The following table gives volume per atom and density for 15 crystals that contain gold. These are calculated values, obtained with VASP 6.6.1 at the PBE level. Mean atomic masses are taken from the formulae rather than from the calculations.

```
crystal,structure,volume per atom (Å³),mean atomic mass (u),density (g/cm³)
Rb3CuAu,P3m1,51.3,103,3.3
Ba3Au,Cu3Au type,43.9,152,5.8
AuPbCl3,P6/mmm,34.1,102,5.0
Rb2AlAuBr6,Fm-3m,31.7,87,4.6
AuSb,zinc blende,30.0,159,8.8
In3AuPt,P4mm,28.9,147,8.5
HoAuCl4,F-43m,22.1,84,6.3
AlAu3,Im-3m,19.7,154,13.0
HfAu,P4/nmm,19.6,188,15.9
Au2Pd,cubic Laves,18.5,167,15.0
Zn13Au4Sn3,P1,18.2,100,9.1
CuAg4Au7,P-1,17.5,156,14.8
Cu2Au,antifluorite,17.4,108,10.3
Au4Rh5Ru7,C2,14.9,126,14.0
Cu6Au2H,P4/mmm,12.3,86,11.7
```

A higher density tends to go with a smaller volume per atom, although not in every case. Compare HfAu with Cu6Au2H: density 15.9 g/cm³ against 11.7 g/cm³, volume per atom 19.6 Å³ against 12.3 Å³. Here the higher density comes with a larger volume per atom, contrary to the tendency. Mean atomic mass accounts for the difference. At 188 u, the atoms of HfAu are heavier on average than those of Cu6Au2H at 86 u, so HfAu is denser even with its larger volume per atom. Of the crystals listed, Rb3CuAu has the largest volume per atom (51.3 Å³) and Cu6Au2H the smallest (12.3 Å³).